Below are the band gap, electron affinity and ionisation energy of 9 films that contain oxygen. They come from r2SCAN+D3(BJ)-ATM calculations in the unnamed plane-wave code. Structural relaxation was done separately, with r2SCAN.

\begin{tabular}{lrrrrr}
\hline
crystal & crystal structure & film & band gap (eV) & electron affinity (eV) & ionisation energy (eV) \\
\hline
ScIn2Cu3O6(010) & C2/m & 14.8 Å & 0.84 & 3.4 & 4.285 \\
AlInCu2O4(10-10) & P-3m1 & 13.3 Å & 0.63 & 4.2 & 4.817 \\
LaYO3(10-10) & R32 & 5.2 Å & 2.70 & 1.5 & 4.204 \\
ZrHf3O8(100) & Cmmm & 10.3 Å & 3.06 & 4.1 & 7.206 \\
LiNbO3(001) & C2/c & 19.6 Å & 3.20 & 3.3 & 6.473 \\
TiO2(11-20) & P6\_222 & 12.4 Å & 3.65 & 4.0 & 7.625 \\
KNa2AsO4(100) & I-42m & 14.3 Å & 3.90 & 2.6 & 6.548 \\
MgZn4O5(110) & I4/mmm & 6.4 Å & 1.66 & 3.4 & 5.071 \\
LiNbO2(11-20) & P6\_3/mmc & 5.7 Å & 0.20 & 2.6 & 2.783 \\
\hline
\end{tabular}

Ionisation energy and band gap mostly rise together. A higher ionisation energy usually comes with a larger band gap. Compare AlInCu2O4(10-10) with LaYO3(10-10). The ionisation energy of AlInCu2O4(10-10) is higher, at 4.817 eV against 4.204 eV. But its band gap is smaller, at 0.63 eV against 2.70 eV.